Crystals of space group Fm-3m, elastic constant C12, elastic constant C11 and mean nearest-neighbour distance

The table below lists 9 crystals of space group Fm-3m with their elastic constant C12, elastic constant C11 and mean nearest-neighbour distance. All values were calculated with SevenNet-0 in SevenNet. Not all of these crystals may be possible to make, and calculations of this kind can't tell us which. Some exist only on paper.

```
crystal   C12 (GPa)  C11 (GPa)  mean nearest-neighbour distance (Å)
Sr2InPO6     101.09        266                               1.9936
La2VCuS6      69.74        117                               2.4903
LaYTi2S6      63.99        192                               2.4910
Ca6SnO8       59.98        171                               2.2754
Li3Bi         27.34         33                               2.9023
K2SiF6        14.16         34                               1.9912
Rb2SiF6       12.42         28                               2.0214
Cs2SiF6       11.22         18                               2.0633
HfNbCl6        7.62         93                               2.4454
```

Looking at the elastic constant C12 column, the values range from 7.62 GPa for HfNbCl6 up to 101.09 GPa for Sr2InPO6. In most cases, the crystal with the higher elastic constant C12 also has the higher elastic constant C11. Li3Bi and HfNbCl6 go against this tendency. With an elastic constant C12 of 27.34 GPa, Li3Bi is above HfNbCl6 (7.62 GPa), while the elastic constant C11 of Li3Bi, 33 GPa, is lower than that of HfNbCl6, 93 GPa. Along K2SiF6 14.16 GPa, Rb2SiF6 12.42 GPa, Cs2SiF6 11.22 GPa, where one element is replaced by the next one down its group, the elastic constant C12 goes down at each step.